We calculated work function, band gap, surface energy and mean nearest-neighbour distance for 11 films with (11-20) faces. All values come from r2SCAN calculations carried out in the unnamed plane-wave code.

| crystal | crystal structure | film | work function (eV) | band gap (eV) | surface energy (J/m²) | mean nearest-neighbour distance (Å) |
|---|---|---|---|---|---|---|
| SiC2(11-20) | P3m1 | 7.3 Å | 4.853 | 0.0 | 2.44 | 1.66 |
| WN2(11-20) | P-6m2 | 5.8 Å | 3.771 | 0.0 | 3.69 | 1.58 |
| YGaPt2(11-20) | P6_3/mmc | 10.8 Å | 3.945 | 0.0 | 1.42 | 2.65 |
| ZrHf(11-20) | WC type | 7.9 Å | 3.116 | 0.0 | 1.87 | 3.02 |
| HfNb2VC4(11-20) | R3m | 4.7 Å | 3.858 | 0.0 | 3.41 | 2.12 |
| Ti2CN(11-20) | R-3m | 6.0 Å | 3.609 | 0.0 | 3.39 | 2.00 |
| YNbN2(11-20) | P6_3/mmc | 4.7 Å | 3.130 | 0.0 | 2.42 | 2.05 |
| Si3Ge4C(11-20) | R3m | 9.4 Å | 4.778 | 0.0 | 0.78 | 2.21 |
| ThAg2(11-20) | P6/mmm | 12.0 Å | 3.722 | 0.0 | 1.38 | 2.95 |
| Ag(11-20) | P6_3/mmc | 5.7 Å | 4.077 | 0.0 | 1.10 | 2.81 |
| ZrHfTiN3(11-20) | P3m1 | 7.8 Å | 3.106 | 0.0 | 2.84 | 2.10 |

As a rule, though not without exceptions, the surface energy is lower for crystals whose mean nearest-neighbour distance is larger. The tendency does not hold for ZrHf(11-20) and Si3Ge4C(11-20). Although the mean nearest-neighbour distance of ZrHf(11-20) is larger (3.02 Å compared with 2.21 Å), its surface energy of 1.87 J/m² is higher than the 0.78 J/m² of Si3Ge4C(11-20). Here, too, the tendency does not hold. For HfNb2VC4(11-20), the mean nearest-neighbour distance is larger than for SiC2(11-20) (2.12 Å and 1.66 Å), whereas the surface energy is higher (3.41 J/m² and 2.44 J/m²). The surface energy ranges from 0.78 J/m² for Si3Ge4C(11-20) to 3.69 J/m² for WN2(11-20). Averaged over the 4 crystals that contain nitrogen, the surface energy is 3.08 J/m², while the remaining crystals average 1.77 J/m².